Calculated values of maximum atomic spin moment and density of states near the Fermi level are given below for 6 manganese vacancies. All were obtained with r2SCAN in VASP 6.6.1. Prior to these calculations, the structures had been relaxed with PBEsol.

| crystal | crystal structure | defect | max. spin moment of an atom (μB) | DOS within 0.4 eV of the Fermi level (states/eV per atom) |
|---|---|---|---|---|
| MnInO3 | P6_3/mmc | Mn vacancy, cell of 29 atoms | 3.511 | 0.08 |
| MnB2 | P6/mmm | Mn vacancy, cell of 23 atoms | 2.928 | 0.22 |
| MnAu | CsCl type | Mn vacancy, cell of 31 atoms | 4.194 | 0.43 |
| MnZn | CsCl type | Mn vacancy, cell of 31 atoms | 3.561 | 0.56 |
| MnSe2 | Pa-3 | Mn vacancy, cell of 23 atoms | 3.522 | 0.56 |
| MnGaCo2 | Heusler | Mn vacancy, cell of 31 atoms | 3.104 | 0.77 |

The highest density of states near the Fermi level in the table is found for the Mn vacancy in MnGaCo2 (0.77 states/eV per atom), the lowest for the Mn vacancy in MnInO3 (0.08 states/eV per atom). Within this set, the maximum atomic spin moment cannot be inferred from the density of states near the Fermi level, as no clear relation between them is seen.